# Films with (001) faces compared by ionisation energy and electron affinity

Below are 16 films with (001) faces with their ionisation energy and electron affinity, as calculated using VASP with PBE. Prior to the calculations, each structure was relaxed with PBEsol.

```json
[
  {"crystal": "LiMgN(001)", "crystal structure": "Pnma", "film": "10.0 Å", "ionisation energy (eV)": 2.882, "electron affinity (eV)": 2.46},
  {"crystal": "ZrSiO4(001)", "crystal structure": "I4_1/a", "film": "10.5 Å", "ionisation energy (eV)": 7.400, "electron affinity (eV)": 3.22},
  {"crystal": "SiO2(001)", "crystal structure": "rutile", "film": "5.4 Å", "ionisation energy (eV)": 7.914, "electron affinity (eV)": 3.60},
  {"crystal": "Sc2AlN3(001)", "crystal structure": "Immm", "film": "9.2 Å", "ionisation energy (eV)": 3.276, "electron affinity (eV)": 2.40},
  {"crystal": "LuVO4(001)", "crystal structure": "I4_1/a", "film": "5.5 Å", "ionisation energy (eV)": 7.375, "electron affinity (eV)": 4.42},
  {"crystal": "SnC(001)", "crystal structure": "Pnnm", "film": "3.5 Å", "ionisation energy (eV)": 4.160, "electron affinity (eV)": 4.05},
  {"crystal": "Na3SbSe4(001)", "crystal structure": "I-43m", "film": "7.4 Å", "ionisation energy (eV)": 5.938, "electron affinity (eV)": 4.30},
  {"crystal": "HfTiO4(001)", "crystal structure": "P2/c", "film": "10.1 Å", "ionisation energy (eV)": 6.022, "electron affinity (eV)": 3.77},
  {"crystal": "TiO2(001)", "crystal structure": "P4_2/mnm", "film": "4.4 Å", "ionisation energy (eV)": 5.353, "electron affinity (eV)": 3.98},
  {"crystal": "Si3Ge2(001)", "crystal structure": "C2/m", "film": "10.6 Å, H-capped", "ionisation energy (eV)": 4.744, "electron affinity (eV)": 3.66},
  {"crystal": "ZrHfO4(001)", "crystal structure": "P2_1/c", "film": "5.4 Å", "ionisation energy (eV)": 6.720, "electron affinity (eV)": 3.14},
  {"crystal": "PbF2(001)", "crystal structure": "P2_12_12_1", "film": "16.1 Å", "ionisation energy (eV)": 6.419, "electron affinity (eV)": 2.27},
  {"crystal": "GeTe(001)", "crystal structure": "rock salt", "film": "4.3 Å", "ionisation energy (eV)": 4.281, "electron affinity (eV)": 3.92},
  {"crystal": "InSb(001)", "crystal structure": "Pa-3", "film": "11.9 Å", "ionisation energy (eV)": 4.273, "electron affinity (eV)": 4.17},
  {"crystal": "FeF2(001)", "crystal structure": "rutile", "film": "7.1 Å", "ionisation energy (eV)": 4.200, "electron affinity (eV)": 4.17},
  {"crystal": "Ge3Sn3Se4O8(001)", "crystal structure": "–", "film": "8 Å, Se at the surface", "ionisation energy (eV)": 5.289, "electron affinity (eV)": 5.22}
]
```

Electron affinity ranges from 2.27 eV for PbF2(001) up to 5.22 eV for Ge3Sn3Se4O8(001). Across these crystals, ionisation energy shows no clear dependence on electron affinity. Close in electron affinity (3.60 eV vs. 3.66 eV), SiO2(001) and Si3Ge2(001) still differ clearly in ionisation energy: 7.914 eV against 4.744 eV.